The elastic constant C11, Young's modulus and density given here for 18 crystals of space group P6_3/mcm are results of PET-OMat-S calculations carried out with UPET 0.3.1.

```
crystal    C11 (GPa)  Young's modulus (GPa)  density (g/cm³)
La5Pb3Br        96.5                   64.7            7.898
Zr3Ti2Ge3      242.1                  181.7            6.674
Nb5C6          414.8                  316.3            6.646
Ta5C6          471.3                  363.3           12.323
Hf3Ga3Mo2      243.8                  181.3           11.006
Ti2Nb3Ge3      236.9                  103.5            7.489
Zr3W2Si3       306.4                  225.5            8.806
Mn5Sn3         107.9                   76.9            7.619
La5Sn3          83.8                   57.4            6.355
Hf3Ti2Ge3      250.8                  193.0            9.924
Th5Sn3         122.3                   82.3           10.066
Zr5AuSn3       199.6                  147.5            8.458
W5Ge3          303.9                  162.5           15.084
Nb5P6          172.5                  140.9            5.703
Zr5Sn3         179.2                  124.5            7.370
Lu5Sn3         146.2                  117.5            9.628
Ta5P6          177.8                  153.6            9.821
Mn5Ga3         160.4                  103.7            7.166
```

The elastic constant C11 mostly increases along with the Young's modulus. Nb5P6 does not follow this tendency. Compared with Ti2Nb3Ge3, it has the higher Young's modulus (140.9 GPa against 103.5 GPa), but the lower elastic constant C11 (172.5 GPa against 236.9 GPa). The highest Young's modulus in the table is found for Ta5C6 (363.3 GPa), the lowest for La5Sn3 (57.4 GPa).